## Computed band gaps: crystals that contain magnesium

The table lists band gaps for 8 crystals that contain magnesium, calculated with PW91 in FLEUR. Structures had been relaxed with PBE before these calculations. The atomic mass column is taken from the chemical formula alone.

```
crystal    structure  mean atomic mass (u)  band gap (eV)
Mg2ZnO3         Immm                    27          2.730
MgHfO3        I4/mcm                    50          2.074
MgCdSeS         Pmm2                    62          1.542
Mg4PI5         P-62m                    76          1.211
MgB2          P6/mmm                    15          0.000
Li2MgSn      Heusler                    39          0.000
Mg2Zn          P-6m2                    38          0.000
CaMgPt6O8       Pm-3                    85          0.000
```

Between the mean atomic mass and the band gap of these crystals no clear connection appears. Averaged over the 3 crystals that contain oxygen, the band gap is 1.601 eV. The remaining crystals average 0.551 eV.